Calculated mean nearest-neighbour distance and effective electron mass of crystals that contain tantalum

Listed below are 9 crystals that contain tantalum with their mean nearest-neighbour distance and effective electron mass. All values were calculated with r2SCAN+rVV10, using the unnamed plane-wave code.

| crystal | structure | mean nearest-neighbour distance (Å) | electron mass (mₑ) |
|---|---|---|---|
| TaInGe2O6 | P4/mmm | 2.11 | 0.285 |
| K2TaNbO6 | Fm-3m | 2.16 | 0.420 |
| TaSbC2 | R3m | 2.09 | 0.478 |
| TaPb2BiO6 | Amm2 | 2.07 | 0.534 |
| TaSn2BiO6 | Pmm2 | 2.05 | 0.658 |
| Ba2TaAsO6 | Fm-3m | 2.19 | 0.704 |
| NaLiTaNbO6 | R3 | 1.96 | 1.244 |
| ScTaO4 | Pnc2 | 1.95 | 1.433 |
| Ca2TaBiO6 | Pmm2 | 2.05 | 2.163 |

As a rule, though with exceptions, a crystal with a larger mean nearest-neighbour distance here has a smaller effective electron mass. Ba2TaAsO6 goes against this. Its mean nearest-neighbour distance is larger than that of TaSbC2 (2.19 Å against 2.09 Å), yet its effective electron mass is larger (0.704 mₑ against 0.478 mₑ).